Table of effective electron mass, band gap and effective hole mass for crystals that contain tellurium

The table lists the effective electron mass, band gap and effective hole mass of 9 crystals that contain tellurium, calculated with TASK in VASP. The crystal structures had been relaxed beforehand with PBEsol. The column of mean atomic mass is derived from the formula rather than calculated.

```
crystal     structure  electron mass (mₑ)  band gap (eV)  mean atomic mass (u)  hole mass (mₑ)
GaCuHg2Te4        I-4               0.034          0.368                130.61            0.09
GaAgHg2Te4        I-4               0.036          0.381                136.15            0.09
LiGaHg2Te4        I-4               0.142          1.347                123.53            0.29
Cd5Te2Se2S        R3m               0.159          1.394                100.73            0.34
Tl2HgSiTe4      I-42m               0.193          0.978                143.48            0.48
Zn5Te2Se2S        R3m               0.195          1.843                 77.21            0.32
CaGaInTe4         I-4               0.305          1.506                105.00            0.51
GaInCdTe4         I-4               0.435          1.861                115.34            0.27
MnGaInTe4         I-4               0.591          1.129                107.13            0.26
```

At the extremes of effective electron mass stand MnGaInTe4 with 0.591 mₑ and GaCuHg2Te4 with 0.034 mₑ. On the whole, the band gap rises with the effective electron mass, though not in every case. The tendency does not hold for MnGaInTe4 and Zn5Te2Se2S: the effective electron mass of MnGaInTe4 is larger (0.591 mₑ against 0.195 mₑ), but its band gap, 1.129 eV, is smaller than that of Zn5Te2Se2S, 1.843 eV.